Table of sheets that contain selenium with computed electron affinity and minimum direct gap

The table below lists electron affinity and minimum direct gap for 14 sheets that contain selenium, all calculated with HSE03 in VASP. The structures used here had already been relaxed with PBE+D3(BJ).

```
crystal	form	electron affinity (eV)	minimum direct gap (eV)
GeSeS	2 layers	5.863	1.00
GeSn3Se8	2 layers	5.502	0.86
GeSnSe2S2	3 layers	5.450	0.84
ZrSe2	4 layers	5.186	1.59
SnSe2	single layer	5.145	1.61
Bi2Se3	3 layers	5.093	0.68
ZrHfSe4	single layer	4.971	0.92
Y2Se3	2 layers	4.560	2.97
InSe	2 layers	4.321	1.70
Sb2Se3	single layer	4.282	1.23
GaInSeS	single layer	4.207	2.06
GaInSe2	2 layers	4.116	1.85
MoSe2	2 layers	3.906	1.90
Sc2CdSe4	single layer	3.880	2.00
```

Looking at the minimum direct gap, Y2Se3 sits at the top with 2.97 eV, while Bi2Se3 is at the bottom with 0.68 eV. If you compare crystals two at a time, the one with the larger electron affinity mostly has the smaller minimum direct gap. The tendency does not hold for GeSeS compared with Bi2Se3. Although the electron affinity of GeSeS is larger, at 5.863 eV against 5.093 eV, its minimum direct gap of 1.00 eV is larger than the 0.68 eV of Bi2Se3.